Each of the 10 tantalum vacancies below appears with its density of states near the Fermi level and outward shift of the neighbours, computed with PBE in VASP 6.6.1.

```
crystal	crystal structure	defect	DOS within 0.4 eV of the Fermi level (states/eV per atom)	mean outward shift of neighbours (Å)
TaNbN2	Pmm2	Ta vacancy, cell of 31 atoms	0.238	0.11
ZrTa2C3	Pmmn	Ta vacancy (site 1 of 2), cell of 23 atoms	0.261	0.08
HfTa4C5	Immm	Ta vacancy (site 2 of 2), cell of 29 atoms	0.271	0.07
ZrTa5C6	P-3m1	Ta vacancy (site 2 of 3), cell of 35 atoms	0.273	0.04
TaNb2N3	P-6m2	Ta vacancy, cell of 23 atoms	0.279	0.08
ZrTa4C5	R-3m	Ta vacancy (site 2 of 2), cell of 29 atoms	0.282	0.07
TaSi2	P6_422	Ta vacancy, cell of 26 atoms	0.298	-0.08
Ta3NbC4	R-3m	Ta vacancy (site 1 of 2), cell of 31 atoms	0.322	0.04
Ta8C5	R-3m	Ta vacancy (3-fold site), cell of 25 atoms	0.433	0.02
Ta2W	P4/mmm	Ta vacancy (next to 8 W), cell of 23 atoms	1.045	-0.04
```

The density of states near the Fermi level ranges from 0.238 states/eV per atom for the Ta vacancy in TaNbN2 to 1.045 states/eV per atom for the Ta vacancy in Ta2W. Where the density of states near the Fermi level is higher, the outward shift of the neighbours is in most cases smaller. One case against the tendency: the Ta vacancy in TaNb2N3, with a higher density of states near the Fermi level than the Ta vacancy in HfTa4C5 (0.279 states/eV per atom against 0.271 states/eV per atom), has an outward shift of the neighbours of 0.08 Å, which is larger than the 0.07 Å of the Ta vacancy in HfTa4C5.